For 15 crystals of four elements we computed the volume per atom, Young's modulus, formation energy and density at the PET-OMat-S level in UPET. The results are given in the following table.

```
crystal      structure  volume per atom (Å³)  Young's modulus (GPa)  formation energy (eV/atom)  density (g/cm³)
Co2Ag2SiGe3         Pm                  15.6                  90.48                     -0.0290            7.716
Sc4AlInOs2        Pmmm                  18.9                 137.31                     -0.5095            7.698
HfNbSi2C4         P3m1                  12.9                 167.22                      0.0501            6.034
Ti2CrAl12Mo     P4/mmm                  15.3                 194.35                     -0.3129            3.861
ZrHfMo2N4           C2                  10.9                 357.62                     -1.0047            9.863
BeFeNiSi         F-43m                   9.8                 273.92                     -0.4826            6.416
NiIr2RuSi8        P2/m                  15.0                 118.85                     -0.4164            7.092
HfTa2NbC4         C2/m                  11.6                 449.37                     -0.7316           12.227
MnCo2NiB2           Cm                   8.9                 279.67                     -0.2726            7.895
ZnBeCd2Se4        Pmm2                  24.8                  59.42                     -0.6438            5.157
Sc3AlIn2N6        C2/m                  11.6                 292.37                     -1.0192            5.691
Mn3Co2PtGe6       Cmmm                  15.3                 190.57                     -0.1769            8.289
MnCoNiPt          Pmmm                  12.5                 227.89                     -0.1698           12.191
Al4SbAsP2          R3m                  23.6                  91.68                     -0.4163            3.222
HfVSiC             R3m                  13.6                 143.91                     -0.5232            8.210
```

The Young's modulus is highest for HfTa2NbC4 (449.37 GPa) and lowest for ZnBeCd2Se4 (59.42 GPa). As a rule of thumb for this table, the larger the volume per atom, the lower the Young's modulus, although the trend is not strict. One exception is HfTa2NbC4 compared with MnCo2NiB2: HfTa2NbC4 has the larger volume per atom of the two (11.6 Å³ against 8.9 Å³), yet its Young's modulus is higher (449.37 GPa against 279.67 GPa). A further exception shows up for Ti2CrAl12Mo and HfVSiC. With 15.3 Å³ against 13.6 Å³, Ti2CrAl12Mo has the larger volume per atom of the two, while its Young's modulus (194.35 GPa) is higher than that of HfVSiC (143.91 GPa). The mean Young's modulus is 279.53 GPa for the group of 4 crystals that contain hafnium, against 177.86 GPa outside that group.